Calculated mean nearest-neighbour distance, density and lattice parameter b of crystals of space group Ama2 that contain tungsten

The table below lists 6 crystals of space group Ama2 that contain tungsten with their mean nearest-neighbour distance, density and lattice parameter b, all calculated with PBE in Quantum ESPRESSO.

```
crystal  mean nearest-neighbour distance (Å)  density (g/cm³)   b (Å)
TaW3                                   2.634            18.04  7.2525
NbW3                                   2.629            15.93  7.2326
W3Mo                                   2.607            16.51  7.1558
TiW3                                   2.604            15.26  7.1522
ReW2Mo                                 2.585            16.98  7.0972
HfWN2                                  2.204            14.67  5.9406
```

The lattice parameter b is largest for TaW3 (7.2525 Å) and smallest for HfWN2 (5.9406 Å). The mean nearest-neighbour distance and the lattice parameter b put the crystals in exactly the same order.